### Calculated band gap, volume per atom and net spin moment per atom of crystals of four elements

Listed below are the band gap, volume per atom and net spin moment per atom of 8 crystals of four elements, as calculated in VASP 6.6.1 with optPBE-vdW.

| crystal | structure | band gap (eV) | volume per atom (Å³) | net moment per atom (μB) |
|---|---|---|---|---|
| La2MnZnO6 | R-3 | 1.75 | 12.175 | 0.300 |
| La2MnCdO6 | R-3 | 1.83 | 13.348 | 0.300 |
| La2MnNiO6 | R-3 | 0.59 | 11.857 | 0.500 |
| Ba2LaRuO6 | R-3 | 0.29 | 16.022 | 0.300 |
| CaCoNiSn2 | I-4m2 | 0.00 | 20.819 | 0.199 |
| CaLa2MnO6 | R-3 | 1.91 | 13.359 | 0.300 |
| CaCoNiGe2 | I-4m2 | 0.00 | 16.760 | 0.167 |
| CrCoCuS4 | P222 | 0.00 | 20.746 | 0.280 |

In most cases, a larger net spin moment per atom is accompanied by a smaller volume per atom. Compared with CaCoNiGe2, CaCoNiSn2 has the larger net spin moment per atom (0.199 μB against 0.167 μB) and nevertheless the larger volume per atom (20.819 Å³ against 16.760 Å³), contrary to the tendency. Among these crystals, the net spin moment per atom is largest for La2MnNiO6 (0.500 μB) and smallest for CaCoNiGe2 (0.167 μB).